## Crystals that contain oxygen and their calculated band gaps

The entries in the table are the band gaps of 17 crystals that contain oxygen, computed with PBE+U in VASP 6.6.1. These calculations start from structures relaxed with PBE, not with the method used for the properties themselves. Unlike the other columns, the mean atomic mass needs no calculation. It is fixed by the formula alone.

```json
[
  {"crystal": "MoPbO4 (Cmmm)", "mean atomic mass (u)": 61.19, "band gap (eV)": 0.70},
  {"crystal": "PbTiO3 (I4/mcm)", "mean atomic mass (u)": 60.61, "band gap (eV)": 2.16},
  {"crystal": "Ba2SrHfTi2O9 (Cmmm)", "mean atomic mass (u)": 52.03, "band gap (eV)": 2.55},
  {"crystal": "Sr2TiIrO6 (P4/mbm)", "mean atomic mass (u)": 51.13, "band gap (eV)": 0.00},
  {"crystal": "MoSnO4 (Cmmm)", "mean atomic mass (u)": 46.44, "band gap (eV)": 0.33},
  {"crystal": "La2ScAlO6 (P4/mmm)", "mean atomic mass (u)": 44.58, "band gap (eV)": 2.94},
  {"crystal": "RbKNiO2 (Cmcm)", "mean atomic mass (u)": 43.05, "band gap (eV)": 2.80},
  {"crystal": "MoGeO4 (Cmmm)", "mean atomic mass (u)": 38.76, "band gap (eV)": 0.00},
  {"crystal": "ZrMo2O8 (C2/c)", "mean atomic mass (u)": 37.37, "band gap (eV)": 3.13},
  {"crystal": "NiO (P4_2/mmc)", "mean atomic mass (u)": 37.35, "band gap (eV)": 1.80},
  {"crystal": "Mn3Cu2O5 (R-3m)", "mean atomic mass (u)": 37.19, "band gap (eV)": 0.00},
  {"crystal": "SrTiO3 (I4/mcm)", "mean atomic mass (u)": 36.70, "band gap (eV)": 2.44},
  {"crystal": "FeO (P4_2/mmc)", "mean atomic mass (u)": 35.92, "band gap (eV)": 0.00},
  {"crystal": "NbV2O6 (P-3m1)", "mean atomic mass (u)": 32.31, "band gap (eV)": 0.00},
  {"crystal": "TiSO (Cmmm)", "mean atomic mass (u)": 31.98, "band gap (eV)": 0.00},
  {"crystal": "MgCuO2 (Pmn2_1)", "mean atomic mass (u)": 29.96, "band gap (eV)": 1.30},
  {"crystal": "TiP2O7 (P2_1)", "mean atomic mass (u)": 22.18, "band gap (eV)": 3.12}
]
```

Only one element differs between the members of the series MoGeO4 0.00 eV, MoSnO4 0.33 eV, MoPbO4 0.70 eV, moving down a group, and the band gap increases throughout. If the crystals are sorted by band gap, their mean atomic mass shows no clear pattern.